# Calculated Debye temperature, maximum zone-centre phonon frequency without LO shift and Young's modulus of crystals that contain silicon

Listed here are the Debye temperature, maximum zone-centre phonon frequency without LO shift and Young's modulus of 12 crystals that contain silicon, each value calculated with PET-OMAD-S in UPET.

| crystal | structure | elastic Debye temperature (K) | max. phonon at Γ, no LO shift (cm⁻¹) | Young's modulus (GPa) |
|---|---|---|---|---|
| La2AlSi | Amm2 | 227 | 326.4 | 57 |
| Si3Ge3Pb2 | Cm | 247 | 441.6 | 72 |
| PdSiGe | P31m | 305 | 333.2 | 102 |
| ZrPt2Si2 | I4/mmm | 296 | 565.8 | 151 |
| Cd2SiGeN4 | P2_1 | 501 | 892.4 | 201 |
| Zr3HfSi8 | Amm2 | 522 | 438.0 | 225 |
| HfTiSi4 | Amm2 | 518 | 445.9 | 229 |
| HfTi3Si8 | Amm2 | 578 | 458.2 | 232 |
| NbV3SiC3 | Immm | 626 | 680.0 | 268 |
| RuSi | CsCl type | 520 | 240.9 | 296 |
| NbWSi4 | P4/mmm | 572 | 396.4 | 327 |
| Mo2Si3Ge | Aem2 | 634 | 395.2 | 359 |

Of the crystals listed, Mo2Si3Ge has the highest Young's modulus (359 GPa) and La2AlSi the lowest Young's modulus (57 GPa). The Debye temperature tends to grow with the Young's modulus, with some exceptions. The tendency does not hold for RuSi and HfTi3Si8. The Young's modulus of RuSi is higher (296 GPa against 232 GPa), but its Debye temperature (520 K) is lower than that of HfTi3Si8 (578 K).